### Crystals with the rutile structure: computed elastic constant C13 and lattice parameter c

The table lists the elastic constant C13 and lattice parameter c of 6 crystals with the rutile structure, which we calculate with CHGNet 0.3.0 in the chgnet package.

| crystal | C13 (GPa) | c (Å) |
|---|---|---|
| HfO2 | 165.52 | 3.22 |
| TiO2 | 149.64 | 2.97 |
| SiO2 | 131.89 | 2.70 |
| GeO2 | 120.37 | 2.91 |
| SnO2 | 112.34 | 3.23 |
| NiF2 | 58.12 | 3.11 |

Among the crystals, HfO2 reaches the highest elastic constant C13 with 165.52 GPa, while NiF2 shows the lowest elastic constant C13 with 58.12 GPa. We find no clear connection between the lattice parameter c and the elastic constant C13 here. Close values of the lattice parameter c (3.22 Å for HfO2, 3.23 Å for SnO2) do not bring close values of the elastic constant C13, which are 165.52 GPa and 112.34 GPa.